### Table of surface energy and ionisation energy for films with (101) faces

Using the unnamed code with r2SCAN, we calculated the surface energy and ionisation energy of 10 films with (101) faces. The table summarises these values.

\begin{tabular}{lrrrr}
\hline
crystal & crystal structure & film & surface energy (J/m²) & ionisation energy (eV) \\
\hline
BaAlGeF(101) & P4/nmm & 11.6 Å & 0.703 & 2.113 \\
LaZnPO(101) & P4/nmm & 7.3 Å & 0.872 & 3.004 \\
Bi2TeO2(101) & I4/mmm & 7.6 Å & 0.414 & 4.325 \\
SrAlGaSe4(101) & P4/nbm & 9.6 Å & 0.602 & 5.960 \\
CaMoO4(101) & I4\_1/a & 14.2 Å & 0.675 & 6.397 \\
HfGeO4(101) & I4\_1/a & 8.8 Å & 1.796 & 6.444 \\
ScVO4(101) & I4\_1/a & 8.8 Å & 0.938 & 6.747 \\
LaNbO4(101) & I4\_1/a & 4.9 Å & 0.924 & 7.042 \\
BeO(101) & P4\_2/mnm & 11.6 Å & 1.840 & 7.500 \\
GeO2(101) & rutile & 7.3 Å & 1.768 & 7.600 \\
\hline
\end{tabular}

The surface energy ranges from 0.414 J/m² for Bi2TeO2(101) up to 1.840 J/m² for BeO(101). There is a general tendency for the surface energy to be higher in crystals whose ionisation energy is higher. An exception appears with Bi2TeO2(101) and BaAlGeF(101). The surface energy of Bi2TeO2(101) is lower (0.414 J/m², against 0.703 J/m² for BaAlGeF(101)), even though Bi2TeO2(101) has the higher ionisation energy (4.325 eV, against 2.113 eV).